We calculated the densities of states near the Fermi level of 8 crystals of space group P3m1. The method was PBEsol, and the program was SIESTA 5.4.2. Structural relaxation was done separately, using r2SCAN. The column for mean atomic mass needs no calculation. The formula of each crystal determines it.

| crystal | DOS within 0.2 eV of the Fermi level (states/eV per atom) | mean atomic mass (u) |
|---|---|---|
| TaNbAs2 | 1.27 | 105.92 |
| Ti3Cu5Mo2 | 0.98 | 65.32 |
| TiTa2MoC2 | 0.58 | 88.29 |
| Ta2Nb2CN | 0.39 | 95.62 |
| InCdCuO3 | 0.36 | 56.46 |
| TaSi4C5 | 0.28 | 35.33 |
| Al6Ni2CuPt | 0.21 | 53.79 |
| AlGa3As3N | 0.07 | 59.37 |

Sorting by mean atomic mass roughly sorts the crystals by density of states near the Fermi level as well. Where the mean atomic mass is higher, the density of states near the Fermi level is usually higher. The trend does not hold for Ta2Nb2CN and Ti3Cu5Mo2. Ta2Nb2CN has a higher mean atomic mass than Ti3Cu5Mo2 (95.62 u and 65.32 u). Its density of states near the Fermi level of 0.39 states/eV per atom is still lower than the 0.98 states/eV per atom of Ti3Cu5Mo2. AlGa3As3N and TaSi4C5 form another exception. The mean atomic mass of AlGa3As3N (59.37 u) is higher than that of TaSi4C5 (35.33 u). The density of states near the Fermi level of AlGa3As3N (0.07 states/eV per atom) is, however, lower than that of TaSi4C5 (0.28 states/eV per atom).